What follows is a table of 9 crystals of four elements with their shear modulus, density and minimum optical phonon frequency. None of the values is measured. All were calculated at the MACE-MPA-0+D3(BJ) level using MACE 0.3.16.

| crystal | structure | shear modulus (GPa) | density (g/cm³) | min. optical phonon at Γ (cm⁻¹) |
|---|---|---|---|---|
| ZnAl6SiN8 | Pm | 108.9 | 3.6 | 126.4 |
| Al3Ga3SbAs5 | Cm | 32.5 | 4.6 | 53.1 |
| Ga2In2SbAs3 | Pm | 24.2 | 5.5 | 48.5 |
| SiGe4SnN8 | Pm | 57.8 | 5.1 | 79.7 |
| Cd3HgBr3Cl5 | Cm | 7.3 | 4.9 | 27.7 |
| GaInTeSe | P-6m2 | 14.5 | 5.5 | 19.4 |
| Al2In2Bi3P | Pmm2 | 14.1 | 6.3 | 32.5 |
| MgZn2CdTe4 | Pm | 15.3 | 5.1 | 26.9 |
| La2ZnSiO6 | P4/mmm | 93.3 | 6.9 | -132.4 |

- The minimum optical phonon frequency and the density tend to run against each other. Where the minimum optical phonon frequency is higher, the density is mostly lower.
- Ga2In2SbAs3 does not fit this tendency: its minimum optical phonon frequency is higher than that of Cd3HgBr3Cl5 (48.5 cm⁻¹ against 27.7 cm⁻¹), yet its density is higher (5.5 g/cm³ against 4.9 g/cm³).
- The highest minimum optical phonon frequency in the table belongs to ZnAl6SiN8, at 126.4 cm⁻¹, and the lowest to La2ZnSiO6, at -132.4 cm⁻¹.

The negative entries here are not frequencies below zero in any physical sense. They mark imaginary frequencies, which show that this form of the structure is unstable.